For 12 crystals that contain selenium, the elastic constant C13 and effective hole mass were calculated with PBEsol using Quantum ESPRESSO 7.5. The values are given below.

```
crystal,structure,C13 (GPa),hole mass (mₑ)
MgZn3Se4,I-42m,51.2,0.28
AlCd2AgSe4,I-42m,50.5,0.28
CdPb2Se3,P-3m1,47.8,0.32
ScBSe3,R-3c,45.9,0.38
Zn2SeS,P3m1,42.5,0.34
MgBeSe2,P3m1,36.1,0.53
Be5CdSe6,P3m1,34.9,0.52
ZnBeTeSe,P3m1,31.4,0.32
Ca3SeS2,P-6m2,30.0,0.67
LiYSe2,R-3m,23.3,0.60
NbAu3Te3Se,R3m,21.5,0.27
Tl3BiSe3,R3m,19.9,0.27
```

In terms of elastic constant C13, MgZn3Se4 comes out on top with 51.2 GPa, and Tl3BiSe3 at the bottom with 19.9 GPa. No consistent tendency linking elastic constant C13 to effective hole mass can be made out from these data. A mean elastic constant C13 of 44.4 GPa is obtained for the 3 crystals that contain cadmium, compared with 33.5 GPa for the others.